Listed here are 7 crystals of space group P-4m2 that contain oxygen with their minimum direct gaps, calculated with HSE06 in the unnamed plane-wave code. The structures used here had been relaxed with r2SCAN. The mean atomic mass is not a calculated result. It follows from the formula.

| crystal | minimum direct gap (eV) | mean atomic mass (u) |
|---|---|---|
| MgZnO2 | 3.70 | 30.42 |
| ScNbO4 | 3.55 | 33.64 |
| CaZnO2 | 3.48 | 34.36 |
| YNbO4 | 3.46 | 40.97 |
| LaNbO4 | 3.45 | 49.30 |
| LuNbO4 | 3.44 | 55.31 |
| ZnCdO2 | 1.46 | 52.45 |

In general, a larger minimum direct gap goes with a lower mean atomic mass, with some exceptions. An exception is LuNbO4. Its minimum direct gap is larger than that of ZnCdO2 (3.44 eV against 1.46 eV), but its mean atomic mass is higher: 55.31 u against 52.45 u. CaZnO2 and LaNbO4 have nearly the same minimum direct gap, 3.48 eV and 3.45 eV. Their mean atomic masses differ clearly, 34.36 u against 49.30 u. In the series ScNbO4 3.55 eV, YNbO4 3.46 eV, LaNbO4 3.45 eV, the minimum direct gap decreases at every step.